Results for crystals that contain germanium: elastic constant C12 and elastic constant C11

Listed below are 9 crystals that contain germanium with their elastic constant C12 and elastic constant C11. All values were calculated with MACE-MPA-0, using MACE.

```
crystal              C12 (GPa)  C11 (GPa)
TaCoNi3Ge (P3m1)        194.59     336.51
HfCo6Si3Ge3 (P-6m2)     121.75     323.61
Os4GeSn3 (R3)           138.25     288.15
VWGe4 (P4/mmm)           94.88     250.90
ThGeO4 (I4_1/amd)        58.34     244.12
NiPdGe (P3m1)           153.50     208.02
NaLiGeTeO6 (R3)          80.22     204.25
Ba3GeSe4 (Pm-3m)         16.75      96.21
Ge5Sn2Pb3 (I-4m2)        19.66      57.50
```

A higher elastic constant C11 tends to go with a higher elastic constant C12, though not in every case. Not every pair follows the tendency. HfCo6Si3Ge3 has a higher elastic constant C11 than NiPdGe (323.61 GPa and 208.02 GPa), but its elastic constant C12 is lower (121.75 GPa and 153.50 GPa). TaCoNi3Ge has the highest elastic constant C12 in the table, at 194.59 GPa, and Ba3GeSe4 the lowest, at 16.75 GPa. The elastic constant C11 hardly differs between NiPdGe and NaLiGeTeO6, 208.02 GPa and 204.25 GPa. Their elastic constant C12 does: 153.50 GPa and 80.22 GPa.